Calculated maximum atomic spin moment and volume per atom of crystals that contain oxygen

For 7 crystals that contain oxygen, the table reports the maximum atomic spin moment and volume per atom as calculated with PBE+U in VASP.

| crystal | structure | max. spin moment of an atom (μB) | volume per atom (Å³) |
|---|---|---|---|
| VMn3Ag2O8 | P31c | 3.93 | 12.1 |
| Ba2SrV6O15 | C2 | 1.00 | 12.6 |
| VTlCu6O8 | Imm2 | 3.31 | 12.8 |
| Cr4HgO7 | C2/c | 3.00 | 14.5 |
| K2NaV6O13 | C2/m | 1.46 | 12.2 |
| SrLuFe4O7 | Cc | 4.17 | 13.7 |
| Co3SnP4O16 | Pm | 3.12 | 12.0 |

The table places SrLuFe4O7 at the top in maximum atomic spin moment with 4.17 μB and Ba2SrV6O15 at the bottom with 1.00 μB. The table reveals no clear link between the maximum atomic spin moment and the volume per atom. A mean maximum atomic spin moment of 2.42 μB holds for the 4 crystals that contain vanadium, against 3.43 μB for the rest.

Such calculations do not reveal whether each of these crystals can be made. A few of them exist only on paper.